The table below lists the distance to the site's neighbours and change in volume per atom of 12 point defects in crystals that contain germanium, all calculated with SevenNet-0 in SevenNet.

```
crystal    crystal structure                                           defect  mean distance to neighbours (Å)  change in volume (%)
Si3GeO8                 Immm                       Fe-doped, cell of 36 atoms                           1.9451                   2.7
Si5Ge3                   R3m                        B-doped, cell of 32 atoms                           2.1392                  -2.3
SiGe                      Pm                                         16.7% Sb                           2.5913                   4.0
Ge                   diamond                                         6.25% Al                           2.4877                   0.2
TiGe2                   Fddd                                           25% Hf                           2.8711                   2.6
SiGe5N8                  I-4                                           10% Ga                           1.9082                   1.0
SiGeSn2                 Pmm2  25% As, +0.5% biaxial strain in the (001) plane                           2.6221                  -3.2
Si5Ge4Sn3               P3m1                       Sb-doped, cell of 36 atoms                           2.6270                   1.4
Si3Ge3N8                Imm2                       Bi-doped, cell of 28 atoms                           2.1130                   5.2
Si6GeSn                P-42m                       Ga-doped, cell of 32 atoms                           2.4309                  -1.0
MgGeP2                 I-42d                                           25% Pb                           2.6160                   5.5
Ru4SiGe3                  R3                       Co-doped, cell of 32 atoms                           2.7478                  -1.2
```

The distance to the site's neighbours does not follow the change in volume per atom in any evident way here. The 9 crystals that contain silicon have a mean distance to the site's neighbours of 2.3472 Å, compared with 2.6583 Å for the others.